The following table reports calculated maximum gap near the Fermi level and maximum atomic spin moment for 17 gallium-doped crystals. The calculations were made with HSE06, and VASP was used throughout. These calculations start from structures that had been relaxed with r2SCAN.

| crystal | crystal structure | defect | max. gap near the Fermi level (eV) | max. spin moment of an atom (μB) |
|---|---|---|---|---|
| BeO | P4_2/mnm | Ga-doped, cell of 32 atoms | 5.4 | 0.3 |
| Si2SnN4 | Pm | Ga-doped, cell of 28 atoms | 2.8 | 0.2 |
| SiCO4 | P2_1 | Ga-doped, cell of 24 atoms | 5.3 | 0.6 |
| CdBr2 | – | Ga-doped, sheet, cell of 36 atoms | 2.2 | 0.4 |
| SiGe5N8 | I-4 | Ga-doped, cell of 28 atoms | 3.2 | 0.2 |
| Mg3MoN4 | Pmn2_1 | Ga-doped, cell of 32 atoms | 3.5 | 0.3 |
| BiFeO3 | R3c | Ga-doped, cell of 40 atoms | 3.3 | 4.1 |
| SiSn6O8 | F-43m | Ga-doped, cell of 30 atoms | 1.0 | 0.4 |
| CuBC4N4 | P-43m | Ga-doped, cell of 40 atoms | 3.5 | 0.1 |
| Ag2SO3 | P2_1/c | Ga-doped, cell of 48 atoms | 1.8 | 0.3 |
| MgSiO3 | R-3 | Ga-doped, cell of 40 atoms | 7.1 | 0.1 |
| Sr4SnO6 | R-3c | Ga-doped, cell of 44 atoms | 4.0 | 0.1 |
| In2Ge2O7 | Fd-3m | Ga-doped, cell of 44 atoms | 2.6 | 0.1 |
| Si3Sn3N8 | C2 | Ga-doped, cell of 28 atoms | 2.0 | 0.1 |
| Si4GeSnC4 | I-4 | Ga-doped, cell of 40 atoms | 1.1 | 0.2 |
| Ge2SiN4 | I-42d | Ga-doped, cell of 28 atoms | 3.6 | 0.2 |
| PbCl2 | Pnma | Ga-doped, cell of 24 atoms | 1.8 | 0.4 |

Of the crystals in the table, Ga-doped MgSiO3 has the largest maximum gap near the Fermi level, at 7.1 eV, and Ga-doped SiSn6O8 the smallest, at 1.0 eV. The values of the maximum atomic spin moment and those of the maximum gap near the Fermi level vary independently of one another, as far as this table shows.